## Distance to the site's neighbours and change in volume per atom of point defects in crystals that contain silicon, calculated values

The table lists 17 point defects in crystals that contain silicon. For each, the distance to the site's neighbours and change in volume per atom come from PBE calculations run in VASP.

```
crystal    crystal structure                                                                defect  mean distance to neighbours (Å)  change in volume (%)
SiGeO4                    C2                                                               12.5% N                             1.71                  0.25
SiO2                  rutile                                                              12.5% Al                             1.87                  1.72
WSiGe2O8                Immm                                                               12.5% N                             1.89                  0.91
TiTaSi2C4               P3m1                                                              12.5% Al                             2.03                  0.94
Si3GeC4                P-43m                                            Li-doped, cell of 32 atoms                             2.10                  0.43
HfSiGe2O8               Pmmm                                            In-doped, cell of 36 atoms                             2.14                  3.77
SiGe                   P-3m1  Ga-doped, −1.2% biaxial strain in the (0001) plane, cell of 32 atoms                             2.39                  0.49
Si3GeO8                 Pmmm                                                              12.5% Cl                             2.44                 38.79
Si3C                   P-4m2                                                              8.33% Sb                             2.49                  4.12
BaAlSiH                 P3m1                     16.7% P, +0.5% biaxial strain in the (0001) plane                             2.54                 -0.40
NiSi                    Pmmn                    12.5% Zn, +0.75% biaxial strain in the (001) plane                             2.56                  1.33
Si4Ge3Sn3               Imm2                                                                25% Ga                             2.60                  1.55
Ni3PdSi4                  Pm                                                              8.33% Pt                             2.62                  1.60
TiNiSi                P4/nmm                                                               12.5% V                             2.67                 -1.00
ZrTiSi2               P2_1/m                         25% Zn, +1% biaxial strain in the (100) plane                             2.70                  1.48
Ti3TaSi8                C222                                            Hf-doped, cell of 24 atoms                             2.74                  1.90
Mg8SiGe3               Pm-3m                                            In-doped, cell of 24 atoms                             2.82                  1.14
```

In this table the change in volume per atom and the distance to the site's neighbours show no clear relation. In-doped Mg8SiGe3 has the largest distance to the site's neighbours in the table (2.82 Å). The smallest distance to the site's neighbours belongs to SiGeO4 with 12.5% N (1.71 Å). Averaged over the 5 crystals that contain oxygen, the distance to the site's neighbours is 2.01 Å, against 2.52 Å for the rest.